## A table of band gap, density and formation energy for crystals of space group Cm that contain phosphorus

Below are the band gap, density and formation energy of 9 crystals of space group Cm that contain phosphorus. All values were calculated with PBEsol in VASP.

| crystal | band gap (eV) | density (g/cm³) | formation energy (eV/atom) |
|---|---|---|---|
| B4SbAsP2 | 0.48 | 4.616 | -0.032 |
| Al2SbAs2P | 0.00 | 3.962 | -0.132 |
| Al3AsP2 | 1.65 | 2.837 | -0.519 |
| Al5GaP3N3 | 0.34 | 3.174 | -0.677 |
| Ta3V3AsP5 | 0.00 | 8.818 | -0.878 |
| In2B5Sb5P2 | 0.00 | 6.053 | 0.340 |
| In2AsP | 0.00 | 5.203 | -0.195 |
| In5Sb2As2P | 0.00 | 5.522 | -0.128 |
| GaIn4BAs3P3 | 0.21 | 5.156 | -0.116 |

The formation energy ranges from -0.878 eV/atom for Ta3V3AsP5 to 0.340 eV/atom for In2B5Sb5P2. In this table, the formation energy and the density show no clear relation. Grouping the crystals shows that the 4 which contain antimony reach a mean formation energy of 0.012 eV/atom, against -0.477 eV/atom for the others.